For 16 crystals that contain tellurium, bulk modulus, Debye temperature, longitudinal speed of sound and mean nearest-neighbour distance were calculated with LAMMPS at the Stillinger-Weber level, and the results are collected below.

```
crystal          structure  bulk modulus (GPa)  elastic Debye temperature (K)  longitudinal speed of sound (km/s)  mean nearest-neighbour distance (Å)
Zn3HgTe4             P-43m               53.01                          190.2                                3.53                               2.6655
Cd8Te7Se              Pmm2               43.84                          195.4                                3.50                               2.7582
Zn2Cd2HgTe5             Cm               47.54                          185.4                                3.42                               2.7005
Cd4TeSeS2               P1               53.57                          262.6                                4.19                               2.5718
Cd6TeS5                 C2               57.54                          297.0                                4.57                               2.5500
Zn4Cd2Te3S3             Cm               70.72                          272.1                                4.61                               2.4743
Zn5HgTe6                Pm               51.94                          194.7                                3.57                               2.6493
Zn3CdTe2Se2           Cmm2               63.92                          251.5                                4.27                               2.5451
ZnHg2Te2S             P3m1               51.45                          170.2                                3.21                               2.5719
HgTe           zinc blende               42.30                          138.3                                2.76                               2.7973
Cd3Hg3Te3SeS2           Cm               49.72                          186.3                                3.36                               2.6151
Zn3CdTe3Se             R3m               59.19                          230.8                                4.05                               2.5701
Cd4Te2SeS              R3m               48.17                          225.0                                3.80                               2.6431
Cd3Te2Se             I-4m2               45.90                          206.7                                3.61                               2.7235
ZnCd2Hg3Te6             Cm               44.10                          163.4                                3.10                               2.7354
Zn5Te4Se             I-4m2               59.35                          228.4                                4.03                               2.5921
```

As a rule, a larger mean nearest-neighbour distance goes along with a lower bulk modulus in this table. The trend does not hold for Zn3HgTe4 and Cd3Hg3Te3SeS2. Although Zn3HgTe4 has the larger mean nearest-neighbour distance (2.6655 Å against 2.6151 Å), its bulk modulus is higher: 53.01 GPa against 49.72 GPa. For bulk modulus, the range runs from 42.30 GPa for HgTe up to 70.72 GPa for Zn4Cd2Te3S3.